Table of density, formation energy and mean nearest-neighbour distance for crystals that contain molybdenum

For 12 crystals that contain molybdenum, the table gives the density, formation energy and mean nearest-neighbour distance as calculated with PBE in SIESTA. Volumes from PBE tend to come out slightly larger than measured ones, which makes the densities slightly too low. The calculations do not establish that each crystal can be made, and a few of them exist only on paper.

| crystal | structure | density (g/cm³) | formation energy (eV/atom) | mean nearest-neighbour distance (Å) |
|---|---|---|---|---|
| KLiMoO4 | Cm | 2.8 | −2.122 | 1.929 |
| WMoO6 | P4cc | 5.6 | −2.134 | 1.826 |
| Nb2Mo2Se3S3 | Pm | 6.2 | −0.819 | 2.479 |
| Co2NiMo2Si4 | P3m1 | 6.4 | −0.160 | 2.338 |
| AlMo2 | fluorite | 6.8 | 0.891 | 2.586 |
| ZrMoN2 | Pnnm | 7.9 | −1.094 | 2.246 |
| Nb5MoC3N3 | P3m1 | 8.1 | −0.794 | 2.196 |
| ZrMo2 | cubic Laves | 8.5 | −0.137 | 2.850 |
| TaMo3 | P4/mmm | 11.9 | −0.127 | 2.761 |
| WMo | Ama2 | 14.3 | 0.105 | 2.607 |
| WMo | Cmmm | 14.5 | 0.001 | 2.751 |
| CuIrWMo | Pmm2 | 15.3 | −0.016 | 2.709 |

CuIrWMo shows the highest density in the table, at 15.3 g/cm³, while KLiMoO4 has the lowest, at 2.8 g/cm³. As a rule, where the mean nearest-neighbour distance is larger, the density is higher too. The tendency does not hold for Nb2Mo2Se3S3 and Nb5MoC3N3. With 2.479 Å against 2.196 Å, Nb2Mo2Se3S3 has the larger mean nearest-neighbour distance, yet its density (6.2 g/cm³) is lower than that of Nb5MoC3N3 (8.1 g/cm³). Averaging the density gives 12.4 g/cm³ over the 4 crystals that contain tungsten and 7.3 g/cm³ over the others.